This entry collects calculated values of the maximum gap near the Fermi level and maximum atomic spin moment for 10 point defects in crystals that contain fluorine. All calculations were carried out in Quantum ESPRESSO at the PBEsol level.

\begin{tabular}{lrrrr}
\hline
crystal & crystal structure & defect & max. gap near the Fermi level (eV) & max. spin moment of an atom (μB) \\
\hline
CaF2 & fluorite & F interstitial, cell of 25 atoms & 7.2 & 0.5 \\
Cs2MgZnF6 & Fm-3m & Sb-doped, cell of 40 atoms & 4.7 & 0.2 \\
MgF2 & Pa-3 & O-doped, cell of 24 atoms & 4.6 & 0.8 \\
Ba2HF3 & R3m & S-doped, cell of 24 atoms & 3.6 & 0.3 \\
Mg3NiF8 & P2/m & 6.25\% O & 2.5 & 1.7 \\
TlGeF3 & – & Pb-doped, sheet, cell of 20 atoms & 2.5 & 0.1 \\
K4PtGeF12 & P-3m1 & F interstitial, cell of 37 atoms & 2.4 & 0.4 \\
CsRbMnF6 & F-43m & Sb-doped, cell of 36 atoms & 2.2 & 2.7 \\
InF3 & R-3c & Pb-doped, cell of 32 atoms & 2.2 & 0.2 \\
PdF4 & I4\_1md & Co-doped, cell of 30 atoms & 0.4 & 0.6 \\
\hline
\end{tabular}

Of all entries, the maximum gap near the Fermi level is largest for the F interstitial in CaF2 and smallest for Co-doped PdF4, the values being 7.2 eV and 0.4 eV respectively. For this set of crystals, knowing the maximum atomic spin moment gives little indication of the maximum gap near the Fermi level.